Results for crystals that contain niobium: density and formation energy

Calculated density and formation energy for 11 crystals that contain niobium are given in the table. The calculations used r2SCAN as implemented in the unnamed code.

```
crystal    structure  density (g/cm³)  formation energy (eV/atom)
NbW2       CdI2 type             15.5                       -0.06
NbCrAlC       P6_3mc              6.0                       -0.29
TiNbRu2       P4/mmm              9.5                       -0.55
NbVBC           P3m1              6.6                       -0.60
Nb2As3P           Cm              6.9                       -0.64
TiNb2N3         C2/c              7.4                       -1.41
TiNbCr2O8       Cmmm              5.0                       -2.71
LiNbO3          C2/c              4.1                       -2.74
NbAlO4          P2_1              5.2                       -2.99
BaNb2O6        P-31m              5.0                       -3.11
Sr2TiNbO6     P4/mmm              5.4                       -3.29
```

There is a general tendency for the formation energy to be higher in crystals whose density is higher, with some departures. Compare TiNb2N3 with NbCrAlC. The density is 7.4 g/cm³ for TiNb2N3 and 6.0 g/cm³ for NbCrAlC, so it is higher for TiNb2N3, yet the formation energy of TiNb2N3, -1.41 eV/atom, is lower than the -0.29 eV/atom of NbCrAlC. Sr2TiNbO6 and LiNbO3 do not follow the tendency either. For Sr2TiNbO6 the density is higher (5.4 g/cm³, as opposed to 4.1 g/cm³ for LiNbO3), whereas its formation energy is lower, -3.29 eV/atom compared with -2.74 eV/atom. Of the crystals listed, NbW2 has the highest density, at 15.5 g/cm³, while LiNbO3 has the lowest, at 4.1 g/cm³. Of the crystals listed, 5 contain oxygen. Their mean density is 4.9 g/cm³, while the others have a mean of 8.7 g/cm³.